# Table of band gaps for crystals that contain sulfur

Calculations with TM, carried out in VASP, yielded the band gaps of the 12 crystals that contain sulfur shown in the table. The crystal structures had previously been relaxed with r2SCAN+rVV10. The mean atomic mass is not a result of the calculations but follows from the chemical formula.

```
crystal     structure  mean atomic mass (u)  band gap (eV)
Ga2Ge2S5        P-3m1                 49.45           0.00
TaPt2S6          C2/m                 84.83           0.00
Zr2TaS6          C2/m                 61.75           0.00
MoS2             R-3m                 53.36           0.00
Sc4Te2Se3S         Cm                 70.40           0.33
PbS         rock salt                119.63           0.38
Bi2Te2S          R-3m                141.04           0.43
Mo4Te5S3           Cm                 93.17           0.68
PtS2           P6_3mc                 86.40           0.99
ZrS2           P6_3mc                 51.78           1.09
WS2               R3m                 82.65           1.09
GeS              Pnma                 52.34           1.19
```

MoS2 and GeS are nearly alike in mean atomic mass (53.36 u and 52.34 u) yet differ clearly in band gap (0.00 eV and 1.19 eV). In the present data, the mean atomic mass and the band gap are not related in any evident way.